Calculations with AM05 in SIESTA 5.4.2 provided the gap between filled and empty levels and maximum atomic spin moment of 8 point defects in crystals that contain oxygen, which are listed in the table below. The geometries had been optimized with HSE06 prior to the calculations reported here.

```
crystal   crystal structure                                    defect  gap between filled and empty levels (eV)  max. spin moment of an atom (μB)
BiVO4              I4_1/amd                 P-doped, cell of 36 atoms                                       0.7                              0.75
Lu2Si2O7           P4_12_12              Si vacancy, cell of 43 atoms                                       0.6                              0.81
Y2O3                   Ia-3                As-doped, cell of 40 atoms                                       0.5                              0.40
In2O3                  R-3c                Au-doped, cell of 30 atoms                                       0.0                              0.79
YTaO4                  C2/c                                    25% Mo                                       0.1                              0.71
Li3PO4               Pmn2_1                Br-doped, cell of 32 atoms                                       0.5                              0.45
Ca2SnO4                Pbam                 P-doped, cell of 28 atoms                                       0.1                              0.67
Si2N2O               Cmc2_1  far pair of Nb dopants, cell of 40 atoms                                       0.2                              0.74
```

Of all entries, P-doped BiVO4 shows the largest gap between filled and empty levels and Au-doped In2O3 the smallest, with values of 0.7 eV and 0.0 eV. Here the gap between filled and empty levels varies without clear regard to the maximum atomic spin moment. P-doped BiVO4 and Si2N2O (far pair of Nb dopants) differ little in maximum atomic spin moment (0.75 μB and 0.74 μB) but markedly in gap between filled and empty levels (0.7 eV and 0.2 eV).